**Films with (100) faces: density of states near the Fermi level and work function**

So what we're looking at is density of states near the Fermi level and work function for 11 films with (100) faces, all calculated with vdW-DF2 in SIESTA. Just so it's clear, the relaxation of the structures was done earlier, with PBEsol.

| crystal | crystal structure | film | DOS within 0.2 eV of the Fermi level (states/eV per atom) | work function (eV) |
|---|---|---|---|---|
| Cu2Sb(100) | P4/nmm | 7.9 Å | 0.36 | 4.69 |
| VO2(100) | P4_2/mnm | 11.3 Å | 0.41 | 5.98 |
| WP2(100) | C2/m | 14.8 Å | 0.42 | 4.64 |
| V5S2O8(100) | – | 11 Å, S at the surface | 0.42 | 5.98 |
| CoCuGe2(100) | Pmn2_1 | 7.0 Å | 0.68 | 4.60 |
| Cu3Se2(100) | P-42_1m | 9.4 Å | 0.68 | 5.62 |
| LaCo2B2(100) | I4/mmm | 7.1 Å | 0.71 | 3.71 |
| TaMoC2(100) | Imm2 | 4.4 Å | 0.73 | 4.01 |
| Ti3VSi2(100) | – | 10 Å, V at the surface | 0.92 | 3.30 |
| ZrCo2Si2(100) | I4/mmm | 5.6 Å | 1.04 | 4.33 |
| Co4Ni(100) | C2/m | 10.6 Å | 1.11 | 4.49 |

If you look at Cu2Sb(100) and CoCuGe2(100), the work function is close, 4.69 eV versus 4.60 eV, but the density of states near the Fermi level is 0.36 states/eV per atom versus 0.68 states/eV per atom, which is a clear difference. If you sort by work function, the density of states near the Fermi level mostly goes down, so a larger work function tends to come with a lower density of states near the Fermi level. Against the trend, Co4Ni(100) has a larger work function than LaCo2B2(100), 4.49 eV against 3.71 eV, and a density of states near the Fermi level that is higher, 1.11 states/eV per atom against 0.71 states/eV per atom.